Calculated minimum direct gap, ionisation energy and electron affinity of single layers

Below are the calculated minimum direct gap, ionisation energy and electron affinity of 8 single layers. All values were obtained with revPBE in GPAW 26.7.0. Structural relaxation preceded these calculations and was carried out with PBE+D3(BJ).

| crystal | minimum direct gap (eV) | ionisation energy (eV) | electron affinity (eV) |
|---|---|---|---|
| Hf2TiSnS8 | 0.710 | 6.2 | 5.6 |
| ZrSeS | 1.146 | 6.4 | 5.5 |
| MoS2 | 1.770 | 5.9 | 4.1 |
| WSe2 | 1.670 | 5.0 | 3.3 |
| HfTiN2Cl2 | 1.063 | 6.3 | 5.3 |
| WMoSe4 | 1.518 | 5.1 | 3.6 |
| ZrHf3S8 | 1.196 | 6.3 | 5.1 |
| ZrSnS4 | 0.846 | 6.4 | 6.2 |

At 6.2 eV, the electron affinity of ZrSnS4 is the largest in the set. That of WSe2, 3.3 eV, is the smallest. In most cases, a larger electron affinity goes with a smaller minimum direct gap. The tendency does not hold for ZrSeS and HfTiN2Cl2. The electron affinity of ZrSeS is larger, 5.5 eV against 5.3 eV, but its minimum direct gap, 1.146 eV, is larger than that of HfTiN2Cl2, 1.063 eV. Hf2TiSnS8 and ZrSeS have nearly the same electron affinity (5.6 eV and 5.5 eV), but their minimum direct gap differs clearly: 0.710 eV against 1.146 eV.